**Crystals of the NiAs type: lattice parameter c and Young's modulus**

Using Quantum ESPRESSO and PBEsol, the lattice parameter c and Young's modulus were calculated for 7 crystals of the NiAs type, as listed in the table below.

\begin{tabular}{lrr}
\hline
crystal & c (Å) & Young's modulus (GPa) \\
\hline
BeTe & 5.952 & 62.07 \\
PbS & 7.274 & 69.54 \\
TiSi & 6.516 & 104.87 \\
RhTe & 5.615 & 109.59 \\
InN & 5.631 & 112.08 \\
GaN & 5.043 & 153.26 \\
SiC & 4.735 & 430.32 \\
\hline
\end{tabular}

As a rule, the Young's modulus goes down as the lattice parameter c goes up, though not in every case. PbS and BeTe go against this: PbS has a lattice parameter c of 7.274 Å and BeTe one of 5.952 Å, but the Young's modulus is 69.54 GPa for PbS and 62.07 GPa for BeTe, so that of PbS is higher. Looking at the Young's modulus, BeTe is at the low end of the table with 62.07 GPa and SiC at the high end with 430.32 GPa.